The table below lists the calculated energy above the bulk and mean nearest-neighbour distance of 13 single layers that contain oxygen. All values were obtained with PET-MAD-S 1.6+D3(BJ) in UPET 0.3.1.

```
crystal    energy above the bulk (J/m²)  mean nearest-neighbour distance (Å)
BiIO                              0.272                               2.6846
Tl2O                              0.344                               2.5289
Bi2S2O                            0.592                               2.4903
AgBiCl2O                          1.017                               2.4200
In2BrClO2                         0.232                               2.2891
CdBiClO2                          0.959                               2.2041
SnPb3O4                           0.447                               2.1833
SnO                               0.309                               2.1084
PtO2                              0.470                               2.0333
WMoO4                             0.399                               2.0124
CaCl2O4                           0.378                               1.7011
V2O5                              0.353                               1.6855
V2MoSiO10                         0.566                               1.6583
```

- The highest energy above the bulk in the table belongs to AgBiCl2O (1.017 J/m²), and the lowest belongs to In2BrClO2 (0.232 J/m²).
- Sorting the crystals by mean nearest-neighbour distance brings no visible order to their energy above the bulk.
- With an almost equal mean nearest-neighbour distance, 2.2041 Å for CdBiClO2 and 2.1833 Å for SnPb3O4, the two crystals still differ clearly in their energy above the bulk: 0.959 J/m² against 0.447 J/m².
- The mean energy above the bulk is 0.710 J/m² among the 4 crystals that contain bismuth and 0.389 J/m² among the rest.